For 10 point defects in crystals that contain germanium, we calculated the outward shift of the neighbours and maximum shift of a host atom with PBE+D3(BJ) in VASP, and the results are collected below.

```
crystal     crystal structure                                                                        defect  mean outward shift of neighbours (Å)  max. shift of a host atom (Å)
CdGe2SnTe2                R3m                                   Te vacancy (next to 3 Sn), cell of 23 atoms                                 -0.46                          0.497
GeSnSeS3                 P3m1                                           Ge-on-Se antisite, cell of 24 atoms                                  0.05                          0.334
Ge2CO2                  I-4m2                                            Ge-on-C antisite, cell of 25 atoms                                  0.32                          0.334
Be2SiGeAs4                I-4                             Si-on-Be antisite (site 2 of 2), cell of 40 atoms                                  0.13                          0.132
GeSeS                    P3m1                              Se-on-S antisite (site 1 of 2), cell of 24 atoms                                  0.02                          0.025
GeSn3Se8                 C2/m                                    Sn vacancy (site 1 of 2), cell of 23 atoms                                 -0.34                          0.851
GeSnO4                   Cmmm                           O vacancy (next to 1 Ge and 2 Sn), cell of 23 atoms                                 -0.10                          0.192
GeSnSe3S                 P3m1                                                  Sn vacancy, cell of 23 atoms                                 -0.06                          1.068
GeSn2Se6                 C2/m                          Se vacancy (next to 1 Ge and 2 Sn), cell of 26 atoms                                  0.22                          0.342
GeSnSe4                  P2/m  Ge-on-Sn antisite, +1.5% biaxial strain in the (100) plane, cell of 24 atoms                                 -0.11                          0.119
```

Across these crystals, the maximum shift of a host atom and the outward shift of the neighbours do not appear to be related in any obvious way.